The calculations cover 10 crystals of space group Cm that contain tin. They were run with SevenNet-0 in SevenNet 0.13.0. The table collects the resulting density and estimated Vickers hardness.

```
crystal    density (g/cm³)  estimated Vickers hardness (GPa)
Si10GeSn              3.03                               5.8
Si7Ge4Sn              3.72                               4.7
Si4Ge5Sn              4.27                               3.6
Si5Ge3Sn2             4.13                               3.2
Si2Ge2Sn              4.37                               3.1
Si2Sn3                4.69                               2.5
Si3GeSn6              4.88                               2.3
Si5Sn7                4.66                               2.0
SiGe8Sn               4.94                               2.0
Ge11Sn                5.12                               1.5
```

The highest density in the table is that of Ge11Sn. The lowest is that of Si10GeSn. Crystals with a higher density mostly have a lower estimated Vickers hardness. This is a tendency, not a strict rule. Si3GeSn6 and Si5Sn7 do not fit the tendency. Si3GeSn6 has a higher density (4.88 g/cm³, against 4.66 g/cm³ for Si5Sn7). Its estimated Vickers hardness is higher all the same (2.3 GPa, against 2.0 GPa).